Calculated band gap and mean nearest-neighbour distance of crystals that contain gallium

The band gap and mean nearest-neighbour distance given below for 16 crystals that contain gallium were obtained from TPSS calculations performed with VASP 6.6.1. The mean atomic mass listed in the table is not a calculated quantity but follows directly from the chemical formula.

```
crystal,mean atomic mass (u),band gap (eV),mean nearest-neighbour distance (Å)
ScAlGa2O6 (R3),31,3.94,1.929
AlGa3O6 (R3),33,3.30,1.914
AlGaCu2O4 (P-3m1),36,1.29,1.897
Ga2O3 (C2/m),37,2.25,1.878
CaGaGeH (P3m1),46,0.52,2.091
GaInO3 (C2/m),47,1.42,1.985
Al2Ga3InP6 (P3m1),47,1.08,2.391
Al2GaAs2P (P3m1),51,1.34,2.423
Ti3Ga (P6_3/mmc),53,0.00,2.778
AgGaS2 (P3m1),60,0.94,2.455
Ga3AlAs4 (P-43m),67,0.83,2.470
Sr3GaO (Pm-3m),70,0.00,2.785
Ga2SbAs (P-4m2),84,0.00,2.548
MnGaPd2 (Heusler),84,0.00,2.659
Al2Ga3InSb6 (P3m1),92,0.00,2.696
GaInSbAs (Pmm2),95,0.00,2.610
```

The mean nearest-neighbour distance ranges from 1.878 Å for Ga2O3 to 2.785 Å for Sr3GaO. As a rule, though not in every case, the mean nearest-neighbour distance is smaller for crystals whose band gap is larger. A comparison of ScAlGa2O6 and AlGaCu2O4 runs against this tendency. ScAlGa2O6 has the larger band gap of the two (3.94 eV against 1.29 eV), while its mean nearest-neighbour distance (1.929 Å) is larger than that of AlGaCu2O4 (1.897 Å). A comparison of Al2GaAs2P with CaGaGeH gives a further counter-example. Despite its larger band gap (1.34 eV, against 0.52 eV for CaGaGeH), Al2GaAs2P shows a mean nearest-neighbour distance of 2.423 Å, which is larger than the value of 2.091 Å obtained for CaGaGeH.